## A table of minimum direct gaps for crystals that contain selenium

The table below collects the minimum direct gaps for 9 crystals that contain selenium, computed with PBE+rVV10L in VASP 6.6.1. Just so it's clear where the structures come from, they had been relaxed with PBE beforehand, not with the method used for these values. Keep in mind that the mean atomic mass is not an output of the calculations, because the formula fixes it.

<table>
<tr><th>crystal</th><th>structure</th><th>minimum direct gap (eV)</th><th>mean atomic mass (u)</th></tr>
<tr><td>Mg6SeS5</td><td>P3m1</td><td>2.62</td><td>32</td></tr>
<tr><td>NaLuSeS</td><td>I4_1md</td><td>1.92</td><td>77</td></tr>
<tr><td>K2Ge2Se5</td><td>P2_1/m</td><td>1.78</td><td>69</td></tr>
<tr><td>Zn6SeS5</td><td>P3m1</td><td>1.43</td><td>53</td></tr>
<tr><td>Nb2Pd3Se8</td><td>Pbam</td><td>0.66</td><td>87</td></tr>
<tr><td>Cd2SeS</td><td>P-4m2</td><td>0.65</td><td>84</td></tr>
<tr><td>Cd6SeS5</td><td>P3m1</td><td>0.64</td><td>76</td></tr>
<tr><td>SnPb4Te2Se3</td><td>R3m</td><td>0.40</td><td>144</td></tr>
<tr><td>Hg4GeSnSe8</td><td>C2</td><td>0.28</td><td>116</td></tr>
</table>

There's a trend here: go to a higher mean atomic mass and the minimum direct gap tends to be smaller. Not every pair fits. With 77 u, NaLuSeS has a higher mean atomic mass than Zn6SeS5 (53 u), and still its minimum direct gap of 1.92 eV is larger than that of Zn6SeS5, 1.43 eV.

Next, Nb2Pd3Se8 and Cd6SeS5 give us one more exception. Even though Nb2Pd3Se8 has the higher mean atomic mass (87 u, compared with 76 u for Cd6SeS5), the minimum direct gap of Nb2Pd3Se8 is larger, at 0.66 eV against 0.64 eV. Of all the crystals here, Mg6SeS5 gives the largest minimum direct gap, 2.62 eV, and Hg4GeSnSe8 the smallest minimum direct gap, 0.28 eV. A pair worth pointing out is NaLuSeS and Cd6SeS5, whose mean atomic mass is nearly equal at 77 u and 76 u while their minimum direct gap clearly isn't, at 1.92 eV and 0.64 eV.